**Calculated maximum atomic spin moment and maximum gap near the Fermi level of point defects in crystals that contain aluminium**

Calculations with LDA in CP2K 2026.2 give the maximum atomic spin moment and maximum gap near the Fermi level of 6 point defects in crystals that contain aluminium, collected in the table. The structures used here were obtained from an earlier relaxation with PBEsol.

<table>
<tr><th>crystal</th><th>crystal structure</th><th>defect</th><th>max. spin moment of an atom (μB)</th><th>max. gap near the Fermi level (eV)</th></tr>
<tr><td>AlIn3O6</td><td>R3</td><td>Cd-doped, cell of 40 atoms</td><td>0.1</td><td>1.54</td></tr>
<tr><td>KAlGeO4</td><td>P31c</td><td>Bi-doped, cell of 42 atoms</td><td>0.2</td><td>2.31</td></tr>
<tr><td>AlN</td><td>wurtzite</td><td>Al vacancy, cell of 35 atoms</td><td>0.7</td><td>3.44</td></tr>
<tr><td>AlFeBi2O6</td><td>R3</td><td>Al-on-Bi antisite (site 2 of 2), cell of 40 atoms</td><td>4.1</td><td>0.83</td></tr>
<tr><td>Al3GaO6</td><td>R3</td><td>Cd-doped, cell of 40 atoms</td><td>0.1</td><td>4.02</td></tr>
<tr><td>Al2O3</td><td>R-3c</td><td>Al vacancy, cell of 39 atoms</td><td>0.4</td><td>5.63</td></tr>
</table>

The largest maximum gap near the Fermi level belongs to the Al vacancy in Al2O3 (5.63 eV), the smallest to the Al-on-Bi antisite in AlFeBi2O6 (0.83 eV). The data give no clear link between the maximum atomic spin moment and the maximum gap near the Fermi level.